# Crystals of space group F-43m and their calculated mean nearest-neighbour distance and density

For 14 crystals of space group F-43m the table gives mean nearest-neighbour distance and density. The numbers were calculated with PET-OMat-S, run in UPET 0.3.1. Mean atomic mass is read off the composition, so it is not a result of the runs.

```
crystal,mean atomic mass (u),mean nearest-neighbour distance (Å),density (g/cm³)
Mg4TiSiO8,21.5,1.8489,3.5
SrCaTaFeO6,46.0,2.1271,6.2
CaTaFePbO6,58.0,2.1355,7.8
BaSrFeBiO6,58.6,2.2186,6.8
NiPdRh4S8,59.5,2.2991,5.8
NiCu2Ag,73.4,2.5676,9.4
GdMgNi4,69.4,2.6053,8.0
TaMnAlRh,91.4,2.6396,10.7
LaSmCrGa6,84.4,2.6572,7.1
FeCoCuPb,96.4,2.6787,10.8
NiCuAgBi,109.8,2.8180,10.6
CaMgAgN,46.6,2.8464,4.4
Li2AgSb,60.9,2.8836,5.5
InAuPdSb,135.0,3.0074,10.7
```

The mean nearest-neighbour distance spans from Mg4TiSiO8, at 1.8489 Å, to InAuPdSb, at 3.0074 Å. As the mean atomic mass goes up, the mean nearest-neighbour distance mostly goes up with it. Take NiCu2Ag and CaMgAgN: the mean atomic mass is higher for NiCu2Ag (73.4 u against 46.6 u), but the mean nearest-neighbour distance is smaller (2.5676 Å against 2.8464 Å). TaMnAlRh and Li2AgSb likewise go against the tendency. Although TaMnAlRh has a higher mean atomic mass than Li2AgSb (91.4 u and 60.9 u), the mean nearest-neighbour distance of TaMnAlRh is smaller (2.6396 Å and 2.8836 Å).